## Calculated maximum gap near the Fermi level and substitution energy for point defects in crystals that contain zinc

The table lists maximum gap near the Fermi level and substitution energy for 12 point defects in crystals that contain zinc, calculated with PBE in GPAW.

| crystal | crystal structure | defect | max. gap near the Fermi level (eV) | substitution energy (eV) |
|---|---|---|---|---|
| ZnBeS2 | P3m1 | As-doped, −3% biaxial strain in the (0001) plane, cell of 36 atoms | 2.661 | 2.87 |
| MnZn2Te3 | Imm2 | Cl-doped, cell of 36 atoms | 1.232 | 0.22 |
| CdZnS2 | P-4m2 | In-doped, −1.5% biaxial strain in the (001) plane, cell of 32 atoms | 1.163 | 1.11 |
| MgZnSeS | Pmm2 | As-doped, cell of 32 atoms | 1.095 | 2.40 |
| MgZn3O4 | P3m1 | Cl-doped, cell of 32 atoms | 1.082 | 2.41 |
| Mg2Zn2TeS3 | Amm2 | Al-doped, cell of 32 atoms | 1.003 | 0.81 |
| ZnCdTe2 | P3m1 | Li-doped, cell of 36 atoms | 0.807 | -0.25 |
| ZnSiN2 | R3m | O-doped, cell of 28 atoms | 0.796 | -1.93 |
| Zn3CdSeS3 | Cm | Sb-doped, +1.6% biaxial strain in the (001) plane, cell of 32 atoms | 0.588 | 2.29 |
| Li2Zn2AsP | R3m | S-doped, +1.2% biaxial strain in the (0001) plane, cell of 24 atoms | 0.583 | 0.19 |
| ZnO | rock salt | F-doped, cell of 32 atoms | 0.399 | 0.16 |
| MgZn3CdO5 | R3m | Sn-doped, cell of 40 atoms | 0.254 | -0.38 |

The highest substitution energy is found for As-doped ZnBeS2 and the lowest substitution energy for O-doped ZnSiN2, at 2.87 eV and -1.93 eV. The substitution energy and the maximum gap near the Fermi level largely follow each other: a higher substitution energy usually comes with a larger maximum gap near the Fermi level. An exception: the substitution energy of Cl-doped MgZn3O4 is higher than that of Cl-doped MnZn2Te3 (2.41 eV against 0.22 eV), whereas its maximum gap near the Fermi level is smaller (1.082 eV against 1.232 eV). The 5 crystals that contain sulfur have a mean substitution energy of 1.90 eV, the others one of 0.06 eV.

Only neutral defects are considered. Atoms are exchanged with the pure elements.